**Transverse speed of sound and linear thermal expansion coefficient at 300 K for a set of crystals of space group Imm2**

The table lists the transverse speed of sound and linear thermal expansion coefficient at 300 K of 9 crystals of space group Imm2, calculated with PET-OMAD-S in UPET 0.3.1.

\begin{tabular}{lrr}
\hline
crystal & transverse speed of sound (km/s) & linear thermal expansion at 300 K (×10⁻⁶/K) \\
\hline
BaSrLi2P2 & 2.9 & 14.08 \\
AlCuPt & 2.3 & 13.16 \\
Ga3Sb2P & 2.5 & 6.73 \\
Ga3AsP2 & 3.0 & 4.83 \\
SiGe & 3.1 & 4.58 \\
In3AsP2 & 2.4 & 4.48 \\
Al2InP3 & 3.3 & 3.52 \\
Al3AsP2 & 3.8 & 3.05 \\
B3PN2 & 8.0 & 2.44 \\
\hline
\end{tabular}

The largest linear thermal expansion coefficient at 300 K in the table belongs to BaSrLi2P2, at 14.08 ×10⁻⁶/K. The smallest linear thermal expansion coefficient at 300 K belongs to B3PN2, at 2.44 ×10⁻⁶/K. In most cases, a larger linear thermal expansion coefficient at 300 K goes with a lower transverse speed of sound. The tendency does not hold for BaSrLi2P2 and In3AsP2. Although BaSrLi2P2 has the larger linear thermal expansion coefficient at 300 K, 14.08 ×10⁻⁶/K compared with 4.48 ×10⁻⁶/K, its transverse speed of sound of 2.9 km/s is higher than the 2.4 km/s of In3AsP2. Down one group of the periodic table, the series Al3AsP2 3.05 ×10⁻⁶/K, Ga3AsP2 4.83 ×10⁻⁶/K, In3AsP2 4.48 ×10⁻⁶/K shows no consistent direction in the linear thermal expansion coefficient at 300 K.